Calculated volume per atom and density of crystals that contain arsenic

Below are calculated values of the volume per atom and density for 7 crystals that contain arsenic. The method is PET-OMAD-S, and the program is UPET 0.3.1.

```
crystal        structure  volume per atom (Å³)  density (g/cm³)
Al3Ga3Sb4As2          Cm                  26.8              4.8
CdSnAsP       I2_12_12_1                  26.5              5.3
In3As2N             Imm2                  23.3              6.0
Sc4Sb2AsP           P2/m                  21.5              5.1
AlGa2AsP4          P-4m2                  21.2              3.6
GaIn6As2P5          I4mm                  20.9              6.0
AlSbAsN             P3m1                  20.5              4.8
```

Knowing the density of a crystal here says little about its volume per atom. The relation used here is simple. Density equals mean atomic mass over volume per atom. For u and Å³, a factor of 1.6605 converts the result to g/cm³. If only the 3 crystals that contain aluminium are counted, the mean density is 4.4 g/cm³. The other crystals give a mean of 5.6 g/cm³.